Crystals that contain sulfur: refractive index and formation energy

Using the unnamed code with PBE, we calculated the refractive index and formation energy for 12 crystals that contain sulfur. The table shows what came out.

```
crystal         structure  long-wavelength refractive index  formation energy (eV/atom)
Na5LiS6              Amm2                             1.953                       −0.84
K2NaLiAu4S4          Imm2                             2.160                       −0.69
NbCu3Se2S2           Cmm2                             2.620                       −0.58
CaS             rock salt                             2.233                       −2.17
Li2S         antifluorite                             1.968                       −1.36
KLiAu2S2             Amm2                             2.203                       −0.67
Ge2Se3S                C2                             2.601                       −0.27
Zr2AsP3S12             Pm                             2.520                       −0.63
Na3SI                 R3m                             1.845                       −1.16
ZrAsPS6                Pm                             2.565                       −0.57
ZrP2S6             P4_2/m                             2.470                       −0.69
ScPS4                 I-4                             2.343                       −0.79
```

Of the crystals in the table, NbCu3Se2S2 has the highest refractive index, at 2.620, and Na3SI has the lowest refractive index, at 1.845. Crystals with a higher formation energy mostly have a higher refractive index as well. Not every pair fits. Na5LiS6 has a formation energy of −0.84 eV/atom and CaS one of −2.17 eV/atom, so the formation energy of Na5LiS6 is higher, but the refractive index of Na5LiS6 is lower: 1.953, compared with 2.233 for CaS. Taking only the 3 crystals that contain sodium, we get a mean refractive index of 1.986. The other crystals give 2.391.